## Computed elastic constant C44, maximum zone-centre phonon frequency without LO shift and bulk modulus of crystals of space group P4/mmm that contain silver

Listed here are 10 crystals of space group P4/mmm that contain silver with their elastic constant C44, maximum zone-centre phonon frequency without LO shift and bulk modulus. These are calculated values, obtained with MACE-MPA-0 in MACE, not measurements.

```
crystal    C44 (GPa)  max. phonon at Γ, no LO shift (cm⁻¹)  bulk modulus (GPa)
Cu5Ag           69.3                                224.79              119.64
Ti2ZnAg         78.9                                231.53              116.86
TiAlAg2         71.8                                232.78              104.75
V3Zn8Ag         84.0                                239.45              114.58
Mg2AgPt         53.4                                255.76               78.25
Mn3Al5Ag2       40.7                                279.53              111.89
Cd2AgCCl        14.2                                475.00               67.19
SrAgO2          18.9                                497.78               82.05
BaYAg2O5        13.5                                568.24               86.06
Sr2GaAgO4       14.7                                638.63               88.22
```

Among these crystals the maximum zone-centre phonon frequency without LO shift is highest for Sr2GaAgO4 and lowest for Cu5Ag, with values of 638.63 cm⁻¹ and 224.79 cm⁻¹. Broadly, the maximum zone-centre phonon frequency without LO shift moves against the elastic constant C44: a higher elastic constant C44 mostly goes with a lower maximum zone-centre phonon frequency without LO shift.

Compare V3Zn8Ag with Cu5Ag: the elastic constant C44 of V3Zn8Ag is higher (84.0 GPa against 69.3 GPa), while its maximum zone-centre phonon frequency without LO shift is higher (239.45 cm⁻¹ against 224.79 cm⁻¹). This runs against the tendency. A mean maximum zone-centre phonon frequency without LO shift of 568.22 cm⁻¹ is found for the 3 crystals that contain oxygen, against 276.98 cm⁻¹ for all other crystals in the table.